The table holds 10 crystals of space group P-4m2. It lists their band gap, density and mean nearest-neighbour distance. CP2K was used to compute these with revPBE+D3(BJ). The mean atomic mass does not come from the calculations. The formula fixes it.

| crystal | band gap (eV) | mean atomic mass (u) | density (g/cm³) | mean nearest-neighbour distance (Å) |
|---|---|---|---|---|
| Ga2AsN | 0.00 | 57 | 5.7 | 2.139 |
| LiGaSe2 | 1.46 | 59 | 4.4 | 2.431 |
| Zn2SeS | 1.78 | 60 | 4.8 | 2.357 |
| Ga2AsP | 1.16 | 61 | 4.8 | 2.380 |
| In2AsN | 0.00 | 80 | 6.2 | 2.338 |
| In2AsP | 0.18 | 84 | 5.2 | 2.577 |
| GaAlSb2 | 0.56 | 85 | 5.0 | 2.643 |
| Ba3Ca3InBiO2 | 0.00 | 89 | 5.2 | 2.741 |
| GaInSb2 | 0.00 | 107 | 5.6 | 2.705 |
| Hg2SeS | 0.00 | 128 | 7.7 | 2.593 |

3 crystals contain selenium. Their mean band gap is 1.08 eV. The mean for the others is 0.27 eV. Crystals with a larger band gap mostly have a lower density. This is a tendency, not a strict rule. Compare Zn2SeS with LiGaSe2. The band gap is larger for Zn2SeS, at 1.78 eV against 1.46 eV. The density of Zn2SeS, 4.8 g/cm³, is nevertheless higher than that of LiGaSe2, 4.4 g/cm³. Band gaps calculated with revPBE+D3(BJ) are usually smaller than measured ones.